A table of band gaps for crystals of space group P3m1

We calculated the band gaps of 7 crystals of space group P3m1 with PBE0 in Quantum ESPRESSO, and the results are listed below. The crystal structures had been relaxed beforehand with PBEsol. The mean atomic mass is included for reference and follows from the formula alone.

\begin{tabular}{lrr}
\hline
crystal & mean atomic mass (u) & band gap (eV) \\
\hline
SiC5 & 15 & 2.84 \\
LaLuO3 & 72 & 6.47 \\
MgZnHgS3 & 64 & 2.52 \\
MgCdHgS3 & 72 & 2.32 \\
LaAlO3 & 43 & 4.60 \\
LaScO3 & 46 & 5.92 \\
MgBeHgS3 & 55 & 2.94 \\
\hline
\end{tabular}

The band gap ranges from 2.32 eV for MgCdHgS3 up to 6.47 eV for LaLuO3. We looked for a connection between the mean atomic mass and the band gap in these data, but there is no clear one.